Screening results: volume per atom and formation energy for crystals that contain gallium

The table below lists the volume per atom and formation energy of 9 crystals that contain gallium, all calculated with MACE-MPA-0 in MACE.

| crystal | volume per atom (Å³) | formation energy (eV/atom) |
|---|---|---|
| ScAlGa3InN6 (Cm) | 12.663 | −0.7027 |
| Th2GaH4 (I4/mcm) | 13.423 | −0.5752 |
| GaInS3 (I4/mcm) | 20.529 | −0.1425 |
| AlGaGeO5 (Pc) | 12.271 | −2.3089 |
| Ga2SbP (P3m1) | 25.503 | −0.2215 |
| GaCuSe2 (I4_1/amd) | 18.870 | −0.2557 |
| Sc4GaIn2N7 (I4mm) | 11.744 | −1.0066 |
| AlGa2SbAs2 (Pm) | 25.486 | −0.2972 |
| GaB2Sb3 (Imm2) | 21.492 | 0.2765 |

The volume per atom and the formation energy follow each other fairly well. A larger volume per atom usually means a higher formation energy. Not every crystal fits, though. Ga2SbP has a volume per atom of 25.503 Å³ against 21.492 Å³ for GaB2Sb3, but its formation energy, at −0.2215 eV/atom, is lower than the 0.2765 eV/atom of GaB2Sb3. The same happens with AlGa2SbAs2 and GaInS3. Although AlGa2SbAs2 has the larger volume per atom of the two (25.486 Å³ versus 20.529 Å³), its formation energy is lower, with −0.2972 eV/atom for AlGa2SbAs2 against −0.1425 eV/atom for GaInS3. Averaged over the 3 crystals that contain aluminium, the formation energy is −1.1029 eV/atom. For the others it is −0.3208 eV/atom.